The surface energy and mean nearest-neighbour distance given here for 8 films that contain silicon were calculated, with PBE as the method and SIESTA 5.4.2 as the code.

```
crystal        crystal structure    film  surface energy (J/m²)  mean nearest-neighbour distance (Å)
RuSi(001)                  P2_13   4.7 Å                    2.1                                 2.41
HfCo2Si2(100)             I4/mmm   5.5 Å                    2.7                                 2.34
TiIrSi2(010)              P2_1/m   8.0 Å                    1.4                                 2.44
SiO2(0001)                P3_121   5.5 Å                    2.3                                 1.60
Si2C(110)                   Imma   3.8 Å                    1.2                                 1.84
NiIrSi2(010)              Pmc2_1  12.0 Å                    2.8                                 2.34
NiPdSi2(010)              Pmn2_1  10.7 Å                    1.7                                 2.36
HfSiO4(110)                F-43m  11.7 Å                    1.6                                 1.69
```

NiIrSi2(010) has the highest surface energy in the table, 2.8 J/m², and Si2C(110) the lowest, 1.2 J/m². Sorting by the mean nearest-neighbour distance does not put the surface energy in any recognisable order here. NiIrSi2(010) and NiPdSi2(010) have nearly the same mean nearest-neighbour distance (2.34 Å and 2.36 Å), but clearly different surface energy: 2.8 J/m² against 1.7 J/m².